## Calculated lattice parameter a and lattice parameter b for crystals of space group Ima2 that contain tin

For 12 crystals of space group Ima2 that contain tin, the lattice parameter a and lattice parameter b were calculated with PBE in VASP 6.6.1 and collected in the table below. The column of mean atomic masses was obtained from the formulas, not from the calculations.

```
crystal    a (Å)  mean atomic mass (u)  b (Å)
NbCrSn      7.85                  87.9  11.92
Sn2TeS3     7.91                  76.9  10.78
Sn2SeS3     7.62                  68.8  10.66
Zn2GeSnO6   5.90                  41.8  10.15
SnSiO4      5.57                  35.1   9.54
KAu4GeSn    8.20                 145.5   9.01
MgSnSb2     6.27                  96.6   8.37
MgSnN2      5.86                  42.8   8.29
GeSnN2      5.71                  54.8   7.81
CdSnTeSe    7.18                 109.4   7.72
MgSnTeSe    7.08                  87.4   7.70
HgSnTeSe    7.25                 131.5   7.66
```

The table showed a tendency for crystals of larger lattice parameter a to have a higher mean atomic mass. An exception was Sn2TeS3: its lattice parameter a of 7.91 Å was larger than the 7.18 Å of CdSnTeSe, yet its mean atomic mass, 76.9 u, was lower than that of CdSnTeSe, 109.4 u. The largest lattice parameter a was calculated for KAu4GeSn, at 8.20 Å, and the smallest lattice parameter a for SnSiO4, at 5.57 Å.